### Films with (110) faces: calculated mean nearest-neighbour distance, work function and density of states near the Fermi level

For 11 films with (110) faces, the mean nearest-neighbour distance, work function and density of states near the Fermi level were determined by calculation. The method was PBE and the code was the unnamed code.

| crystal | crystal structure | film | mean nearest-neighbour distance (Å) | work function (eV) | DOS within 0.2 eV of the Fermi level (states/eV per atom) |
|---|---|---|---|---|---|
| ZrHfCrN3(110) | I4mm | 6.7 Å | 2.13 | 2.6 | 0.3 |
| Ti2CN(110) | P4/mmm | 10.7 Å | 2.08 | 3.4 | 0.3 |
| HfTa2Mo2C5(110) | C2/m | 8.9 Å | 2.07 | 4.0 | 0.4 |
| IrO2(110) | rutile | 16.0 Å | 1.97 | 6.0 | 0.6 |
| LaC2(110) | I4/mmm | 8.4 Å | 1.75 | 2.4 | 0.3 |
| Ni2PdPt(110) | Pmmm | 6.5 Å | 2.59 | 5.1 | 1.7 |
| Mo(110) | bcc | 20.1 Å | 2.70 | 4.5 | 0.8 |
| Ti3Pd5(110) | P4/mmm | 4.7 Å | 2.55 | 4.4 | 1.1 |
| In(110) | I4/mmm | 9.7 Å | 3.35 | 3.9 | 0.5 |
| Ti2MnCo(110) | P4/mmm | 8.4 Å | 2.50 | 4.3 | 0.8 |
| AlCu3(110) | Fm-3m | 4.1 Å | 2.54 | 4.7 | 0.4 |

A higher density of states near the Fermi level is, for the most part, accompanied by a larger work function. Comparing Ti3Pd5(110) with IrO2(110) illustrates a departure from the trend. With a density of states near the Fermi level of 1.1 states/eV per atom against 0.6 states/eV per atom, Ti3Pd5(110) might be expected to follow the pattern, yet its work function of 4.4 eV is smaller than the 6.0 eV found for IrO2(110). A further exception is found for Ti2MnCo(110) and AlCu3(110): Ti2MnCo(110) has the higher density of states near the Fermi level of the two (0.8 states/eV per atom against 0.4 states/eV per atom), yet its work function (4.3 eV) is smaller than that of AlCu3(110) (4.7 eV). Across the table, the work function spans from 2.4 eV in LaC2(110) up to 6.0 eV in IrO2(110).